## Gap between filled and empty levels and maximum atomic spin moment of selected point defects in crystals that contain magnesium

The table lists the gap between filled and empty levels and maximum atomic spin moment of 13 point defects in crystals that contain magnesium, calculated with r2SCAN in the unnamed plane-wave code. The geometries used here come from relaxations with PBEsol.

| crystal | crystal structure | defect | gap between filled and empty levels (eV) | max. spin moment of an atom (μB) |
|---|---|---|---|---|
| MgMn4O6 | P-1 | F interstitial, cell of 34 atoms | 0.65 | 3.9 |
| MgCoGeO4 | Imma | Ge vacancy, cell of 27 atoms | 0.88 | 2.8 |
| MgCoO2 | Pc | Mg interstitial, cell of 33 atoms | 0.48 | 2.4 |
| MgZn2O3 | Cm | Cu-doped, cell of 36 atoms | 0.51 | 0.7 |
| MgV2O6 | Amm2 | O vacancy (2-fold site), cell of 35 atoms | 0.00 | 0.7 |
| MgSiN2 | Pna2_1 | Si vacancy, cell of 31 atoms | 0.36 | 0.6 |
| MgZnO2 | R-3m | 25% Au, −1.5% biaxial strain in the (0001) plane | 0.50 | 0.5 |
| Mg4ZnO5 | Immm | N-doped, cell of 50 atoms | 0.54 | 0.5 |
| Mg4SiGeO8 | I-4 | Mg vacancy, cell of 27 atoms | 0.00 | 0.3 |
| Mg3Al2N4 | C2/c | Al vacancy, cell of 35 atoms | 0.00 | 0.3 |
| Mg3Zn2O5 | R-3m | Mg vacancy (site 1 of 2), cell of 39 atoms | 0.00 | 0.2 |
| Mg2HfSiO6 | R3 | Mg-on-Si antisite, cell of 40 atoms | 0.00 | 0.2 |
| KMgP | P4/nmm | K vacancy, cell of 23 atoms | 0.00 | 0.1 |

On the whole, the gap between filled and empty levels is larger where the maximum atomic spin moment is larger. Compare the Mg interstitial in MgCoO2 with N-doped Mg4ZnO5: the maximum atomic spin moment is 2.4 μB and 0.5 μB respectively, so the Mg interstitial in MgCoO2 has the larger maximum atomic spin moment, yet its gap between filled and empty levels is smaller (0.48 eV against 0.54 eV).